The table below lists the outward shift of the neighbours, maximum shift of a host atom, density of states near the Fermi level and defect formation energy of 6 point defects in crystals that contain oxygen, all calculated with r2SCAN in the unnamed plane-wave code.

```
crystal     crystal structure                                      defect  mean outward shift of neighbours (Å)  max. shift of a host atom (Å)  DOS within 0.4 eV of the Fermi level (states/eV per atom)  defect formation energy (eV)
Zr4O                      R-3   O vacancy (site 2 of 2), cell of 29 atoms                                 0.008                            0.1                                                        0.7                           0.0
NaTiWO4                     –         Na vacancy, sheet, cell of 27 atoms                                 0.075                            0.1                                                        0.3                           0.3
Ba2MoO4                I4/mmm                Mo vacancy, cell of 34 atoms                                 0.236                            0.4                                                        0.3                           1.0
Mg2BiO4                spinel                Bi vacancy, cell of 27 atoms                                 0.228                            0.2                                                        0.3                           7.4
Ag2GeO3                  Pmmn                Ge vacancy, cell of 23 atoms                                 0.384                            0.5                                                        0.4                           8.1
Sr3NbAl2O9              P-3m1  Sr vacancy (site 2 of 2), cell of 44 atoms                                 0.060                            0.1                                                        0.4                           9.6
```

The outward shift of the neighbours tends to follow the maximum shift of a host atom, being larger for most crystals whose maximum shift of a host atom is larger. All defects are taken as neutral, with energies referred to atoms exchanged with the pure elements.